Computed maximum atomic spin moment and gap between filled and empty levels across point defects in crystals that contain nickel

The table below lists the maximum atomic spin moment and gap between filled and empty levels of 16 point defects in crystals that contain nickel, calculated with HSE06 in VASP 6.6.1. Prior to the calculations, each structure was relaxed with PBEsol.

| crystal | crystal structure | defect | max. spin moment of an atom (μB) | gap between filled and empty levels (eV) |
|---|---|---|---|---|
| MgNiO3 | R-3 | Mg-on-Ni antisite, cell of 40 atoms | 0.4 | 0.368 |
| NiO2 | – | Ni vacancy, sheet, cell of 35 atoms | 0.6 | 0.382 |
| BaNiO3 | P6_3mc | Co-doped, cell of 30 atoms | 1.0 | 2.503 |
| Na2NiO2 | Immm | 25% Al, −0.5% biaxial strain in the (100) plane | 1.2 | 0.882 |
| NiCN2 | Cmcm | O-doped, cell of 32 atoms | 1.6 | 0.870 |
| RbNiCl3 | P6_3/mmc | Rb vacancy, cell of 29 atoms | 1.6 | 0.082 |
| MgNi4O8 | R-3m | 3.12% N | 1.6 | 0.000 |
| NiO | R-3m | Ca-doped, cell of 28 atoms | 1.7 | 4.483 |
| ZnNi3O4 | R-3m | Zn vacancy, cell of 31 atoms | 1.7 | 0.000 |
| GeNi2O4 | spinel | Sb-doped, cell of 28 atoms | 1.7 | 0.527 |
| Ni2SiO4 | spinel | 25% Ga | 1.7 | 0.000 |
| V2NiTe2O10 | P-1 | O vacancy (next to 1 Te and 2 V), cell of 29 atoms | 1.7 | 1.933 |
| Ta2NiO6 | P4_2/mnm | Ga-doped, cell of 36 atoms | 1.7 | 0.000 |
| NiCO3 | R-3c | Au-doped, cell of 40 atoms | 1.7 | 1.490 |
| MnNiCl4 | – | 25% In, sheet | 4.5 | 0.470 |
| MnNi3F8 | P2/m | Mn-on-Ni antisite (site 1 of 2), cell of 24 atoms | 4.6 | 4.241 |

No clear relation between gap between filled and empty levels and maximum atomic spin moment shows up in this table.